# Crystals of two elements: maximum zone-centre phonon frequency without LO shift, bulk modulus, mean nearest-neighbour distance and elastic constant C33

The table lists the maximum zone-centre phonon frequency without LO shift, bulk modulus, mean nearest-neighbour distance and elastic constant C33 of 6 crystals of two elements, calculated with BLYP in VASP.

| crystal | structure | max. phonon at Γ, no LO shift (cm⁻¹) | bulk modulus (GPa) | mean nearest-neighbour distance (Å) | C33 (GPa) |
|---|---|---|---|---|---|
| WB2 | P6/mmm | 793.5 | 286.72 | 1.9849 | 352.73 |
| BP | wurtzite | 770.8 | 148.38 | 1.9837 | 420.04 |
| AlP | wurtzite | 412.4 | 75.13 | 2.4066 | 164.94 |
| GaP | wurtzite | 337.1 | 64.59 | 2.4228 | 154.97 |
| InP | wurtzite | 295.4 | 48.16 | 2.6275 | 103.65 |
| AlSb | wurtzite | 298.3 | 42.13 | 2.7389 | 96.03 |

- The elastic constant C33 ranges from 96.03 GPa for AlSb to 420.04 GPa for BP.
- The mean nearest-neighbour distance and the elastic constant C33 put the crystals in exactly opposite orders.
- The series BP 420.04 GPa, AlP 164.94 GPa, GaP 154.97 GPa, InP 103.65 GPa replaces one element by heavier members of its group, and the elastic constant C33 falls at every step.